Results for crystals that contain cadmium: minimum direct gap and volume per atom

The table lists the minimum direct gap and volume per atom of 14 crystals that contain cadmium, which I calculated with PBE+D3(BJ) in Quantum ESPRESSO.

| crystal | structure | minimum direct gap (eV) | volume per atom (Å³) |
|---|---|---|---|
| Cd4SiSnO8 | F-43m | 0.55 | 13.1 |
| ZnCdTe2 | R3m | 0.76 | 31.2 |
| Cd6SeS5 | P3m1 | 0.74 | 25.8 |
| CdHgI2Br2 | Pmm2 | 1.40 | 36.7 |
| Cd2TeSe | P-4m2 | 0.49 | 31.2 |
| SrCdAsI | Pmm2 | 1.31 | 41.0 |
| Cd2SeS | P3m1 | 0.73 | 26.7 |
| CdSi2SnO7 | C2 | 3.00 | 12.1 |
| ZnCd3Se4 | I-42m | 0.65 | 23.4 |
| CdGeBr6 | R3 | 1.40 | 29.5 |
| Li2CdSiS4 | I-4 | 3.42 | 20.1 |
| CdS | zinc blende | 1.08 | 25.2 |
| RbCdBr3 | cubic perovskite | 1.27 | 33.3 |
| ZnCdCl4 | C2/m | 3.84 | 23.2 |

The minimum direct gap ranges from 0.49 eV for Cd2TeSe to 3.84 eV for ZnCdCl4. Across these crystals, the minimum direct gap shows no clear dependence on the volume per atom.

ZnCd3Se4 and ZnCdCl4 have nearly the same volume per atom (23.4 Å³ and 23.2 Å³) but clearly different minimum direct gaps (0.65 eV and 3.84 eV). The mean minimum direct gap is 0.65 eV for the 4 crystals that contain selenium and 1.80 eV for the remaining ones. Whether every crystal here can be made is not something these calculations show. Some of them exist only on paper.